# Table of formation energy and c-axis Drude plasma energy, crystals that contain selenium

Below, 9 crystals that contain selenium with their formation energy and c-axis Drude plasma energy, each value calculated at the PBE level in VASP 6.6.1.

<table>
<tr><th>crystal</th><th>formation energy (eV/atom)</th><th>c-axis Drude plasma energy (eV)</th></tr>
<tr><td>NiSe (NiAs type)</td><td>-0.24</td><td>6.1</td></tr>
<tr><td>VSe (NiAs type)</td><td>-0.50</td><td>4.8</td></tr>
<tr><td>AlNi2Se2 (I4/mmm)</td><td>-0.06</td><td>3.9</td></tr>
<tr><td>CoPtSe2 (R-3m)</td><td>-0.08</td><td>3.1</td></tr>
<tr><td>TaInSe2 (P-6m2)</td><td>-0.64</td><td>2.8</td></tr>
<tr><td>TlNi2Se2 (I4/mmm)</td><td>-0.27</td><td>2.7</td></tr>
<tr><td>KNi2Se2 (I4/mmm)</td><td>-0.52</td><td>2.1</td></tr>
<tr><td>CsNi2Se2 (I4/mmm)</td><td>-0.52</td><td>1.4</td></tr>
<tr><td>CaCuSe2 (P4/mmm)</td><td>-0.90</td><td>0.6</td></tr>
</table>

There is a positive tendency between c-axis Drude plasma energy and formation energy. Where the c-axis Drude plasma energy is higher, the formation energy is mostly higher too. The tendency breaks for NiSe and AlNi2Se2. Although the c-axis Drude plasma energy of NiSe (6.1 eV) is higher than that of AlNi2Se2 (3.9 eV), the formation energy of NiSe (-0.24 eV/atom) is lower than that of AlNi2Se2 (-0.06 eV/atom). C-axis Drude plasma energy ranges from 0.6 eV for CaCuSe2 to 6.1 eV for NiSe.